### Minimum optical phonon frequency, lattice parameter a and maximum zone-centre phonon frequency without LO shift for a set of crystals with the antifluorite structure that contain carbon

Each row holds one of 6 crystals with the antifluorite structure that contain carbon, together with its minimum optical phonon frequency, lattice parameter a and maximum zone-centre phonon frequency without LO shift. The values come from r2SCAN calculations run in VASP.

```
crystal,min. optical phonon at Γ (cm⁻¹),a (Å),"max. phonon at Γ, no LO shift (cm⁻¹)"
Sn2C,-146,6.315,110
Ca2C,227,6.272,270
Cd2C,141,5.845,170
Mg2C,383,5.415,419
Cu2C,210,4.940,346
Be2C,632,4.328,706
```

Crystals with a higher maximum zone-centre phonon frequency without LO shift mostly have a smaller lattice parameter a, though not every pair follows this. One exception is Ca2C: its maximum zone-centre phonon frequency without LO shift is higher than that of Cd2C (270 cm⁻¹ against 170 cm⁻¹), yet its lattice parameter a is larger, at 6.272 Å against 5.845 Å.

A single element is replaced by the next heavier one from the same group in this series, and the lattice parameter a grows each time: Be2C 4.328 Å, Mg2C 5.415 Å, Ca2C 6.272 Å. Of all entries, Sn2C has the largest lattice parameter a (6.315 Å) and Be2C the smallest (4.328 Å).

In the phonon table, negative frequencies stand for imaginary ones. An imaginary frequency means the structure is not stable in this form.